### Crystals of space group C2/m that contain sulfur and their density and volume per atom

Below are density and volume per atom of 10 crystals of space group C2/m that contain sulfur, calculated with rev-vdW-DF2 using VASP. The mean atomic mass is not a calculated result. It follows from the formula.

| crystal | mean atomic mass (u) | density (g/cm³) | volume per atom (Å³) |
|---|---|---|---|
| Ga2NiS4 | 47 | 3.982 | 19.445 |
| Nb2PdS6 | 54 | 4.675 | 19.125 |
| TiPS3 | 35 | 3.067 | 18.954 |
| Zr3Te2Se2S2 | 83 | 5.184 | 26.729 |
| CrPS3 | 36 | 3.216 | 18.497 |
| Sb2S2O | 65 | 4.924 | 21.830 |
| Pt2TeSeS2 | 110 | 8.602 | 21.263 |
| TaNbS4 | 67 | 5.862 | 18.983 |
| VMoS4 | 46 | 4.390 | 17.346 |
| FePS3 | 37 | 3.271 | 18.580 |

On the whole, mean atomic mass follows volume per atom: where the volume per atom is larger, the mean atomic mass tends to be higher. TiPS3 and VMoS4 go against this: TiPS3 has the larger volume per atom of the two (18.954 Å³ against 17.346 Å³), yet its mean atomic mass is lower, 35 u against 46 u.

Of all entries, Zr3Te2Se2S2 has the largest volume per atom (26.729 Å³) and VMoS4 the smallest (17.346 Å³). TiPS3 and TaNbS4 have nearly the same volume per atom, 18.954 Å³ and 18.983 Å³, but clearly different mean atomic masses, 35 u and 67 u.